For each of 8 point defects in crystals that contain selenium, the table gives the defect formation energy, outward shift of the neighbours and maximum shift of a host atom as calculated with PBE+D3(BJ) in GPAW.

| crystal | crystal structure | defect | defect formation energy (eV) | mean outward shift of neighbours (Å) | max. shift of a host atom (Å) |
|---|---|---|---|---|---|
| NbSe2 | P-6m2 | Se vacancy (site 1 of 4), cell of 35 atoms | 2.78 | 0.25 | 0.5 |
| TiSnSe4 | P2/m | Sn-on-Se antisite (next to 2 Sn and 1 Ti), cell of 24 atoms | 0.37 | 0.15 | 0.5 |
| HfSeS | P2/m | Hf vacancy (next to 4 S and 2 Se), −3% biaxial strain in the (100) plane, cell of 23 atoms | 7.21 | 0.06 | 0.5 |
| WMoSe3S | P3m1 | S-on-Mo antisite, cell of 24 atoms | 5.60 | 0.09 | 0.1 |
| Ga2SeS | P-3m1 | Ga-on-Se antisite, cell of 32 atoms | 2.93 | −0.13 | 0.1 |
| W2SeS3 | P3m1 | W vacancy (next to 3 S and 3 Se), cell of 23 atoms | 5.39 | −0.04 | 0.1 |
| GaSe | P-6m2 | Ga-on-Se antisite (site 1 of 2), cell of 32 atoms | 1.74 | 0.02 | 0.1 |
| WMo3Se2S6 | Cm | S vacancy (site 5 of 6), cell of 23 atoms | 3.37 | −0.03 | 0.1 |

The outward shift of the neighbours does not follow the defect formation energy in any clear way here.